The values in the table are computed ones: the Fermi velocity and density of states near the Fermi level of 9 crystals of three elements, from PBE runs in VASP 6.6.1. The crystal structures were relaxed beforehand with PBEsol, a different method from the one used for these values. The mean atomic mass in the table is not a result of the calculations but follows directly from the formula.

```
crystal	structure	mean Fermi velocity (×10⁵ m/s)	mean atomic mass (u)	DOS within 0.2 eV of the Fermi level (states/eV per atom)
Ta2CoCu	P4/mmm	3.344	121	1.053
NiCuRu2	R-3m	3.244	81	1.246
TaNbN2	P3m1	3.251	75	0.248
ZrWC2	P-6m2	5.071	75	0.171
MgGaCd	I-4m2	11.006	69	0.431
CrNiSe2	P-3m1	3.342	67	0.590
MnFeCo	I4mm	2.779	57	1.159
VGe2B	R3m	5.158	52	0.423
LiCuO2	P3m1	1.245	26	1.105
```

Among these crystals, ZrWC2 has the lowest density of states near the Fermi level, 0.171 states/eV per atom, while NiCuRu2 has the highest density of states near the Fermi level, 1.246 states/eV per atom. If you compare two crystals from the table, the one with the higher Fermi velocity usually has the lower density of states near the Fermi level. The tendency does not hold for Ta2CoCu and TaNbN2. The Fermi velocity of Ta2CoCu is higher, 3.344 ×10⁵ m/s compared with 3.251 ×10⁵ m/s, but its density of states near the Fermi level, 1.053 states/eV per atom, is higher than that of TaNbN2, 0.248 states/eV per atom. For the 3 crystals that contain copper, the density of states near the Fermi level averages 1.135 states/eV per atom, compared with 0.504 states/eV per atom for all the others. With nearly equal Fermi velocity (3.344 ×10⁵ m/s and 3.342 ×10⁵ m/s), Ta2CoCu and CrNiSe2 still end up with quite different values of the density of states near the Fermi level, 1.053 states/eV per atom and 0.590 states/eV per atom.